# The transverse speed of sound, maximum zone-centre phonon frequency without LO shift and elastic constant C11 of crystals of space group I4/mmm from calculation

Table 1 lists the transverse speed of sound, maximum zone-centre phonon frequency without LO shift and elastic constant C11 of 7 crystals of space group I4/mmm. I calculated all values with PBEsol in the unnamed plane-wave code.

```
crystal,transverse speed of sound (km/s),"max. phonon at Γ, no LO shift (cm⁻¹)",C11 (GPa)
Al4Co2RhRu,4.178,415.86,376.42
Nb2W2C3,3.834,722.02,692.40
ThAl8Ni4,3.805,381.45,285.56
Pd8Mo,2.562,219.68,342.52
MgPd2Pt5,2.304,299.35,310.05
NbPt8,2.223,199.98,418.97
Sn5Te4Se,2.096,127.46,84.87
```

On the whole, the transverse speed of sound rises with the maximum zone-centre phonon frequency without LO shift: where the maximum zone-centre phonon frequency without LO shift is higher, the transverse speed of sound is mostly higher too. This does not hold for Nb2W2C3 and Al4Co2RhRu. Although Nb2W2C3 has the higher maximum zone-centre phonon frequency without LO shift (722.02 cm⁻¹ against 415.86 cm⁻¹), its transverse speed of sound (3.834 km/s) is lower than that of Al4Co2RhRu (4.178 km/s). The maximum zone-centre phonon frequency without LO shift ranges from 127.46 cm⁻¹ for Sn5Te4Se to 722.02 cm⁻¹ for Nb2W2C3.